The table lists minimum optical phonon frequency, lattice parameter a and maximum zone-centre phonon frequency without LO shift for 6 crystals of space group P4mm that contain nitrogen, calculated with MACE-MPA-0+D3(BJ) in MACE. Unlike the other quantities, the mean atomic mass requires no calculation of the crystal. It is fixed by the formula.

| crystal | min. optical phonon at Γ (cm⁻¹) | a (Å) | max. phonon at Γ, no LO shift (cm⁻¹) | mean atomic mass (u) |
|---|---|---|---|---|
| Ba2TaGaN4 | 70.7 | 4.00 | 729.4 | 73 |
| TaGaPb2N4 | -151.0 | 3.86 | 669.2 | 90 |
| Ca2TaGaN4 | 84.0 | 3.79 | 718.2 | 48 |
| YScAl2N4 | -220.5 | 3.22 | 787.6 | 30 |
| ScAl2InN4 | -143.3 | 3.11 | 747.8 | 34 |
| ScAl2GaN4 | 98.0 | 3.01 | 714.4 | 28 |

Crystals with a higher mean atomic mass mostly have a larger lattice parameter a as well. Compare TaGaPb2N4 (mean atomic mass 90 u, lattice parameter a 3.86 Å) with Ba2TaGaN4 (mean atomic mass 73 u, lattice parameter a 4.00 Å). Here the crystal with the higher mean atomic mass has the smaller lattice parameter a.

Lattice parameter a ranges from 3.01 Å for ScAl2GaN4 to 4.00 Å for Ba2TaGaN4. Mean lattice parameter a: 3.88 Å for the 3 crystals that contain tantalum, 3.11 Å for the remaining crystals. A negative value in this table is to be read as an imaginary frequency. Where one occurs, the structure is not stable in the form considered.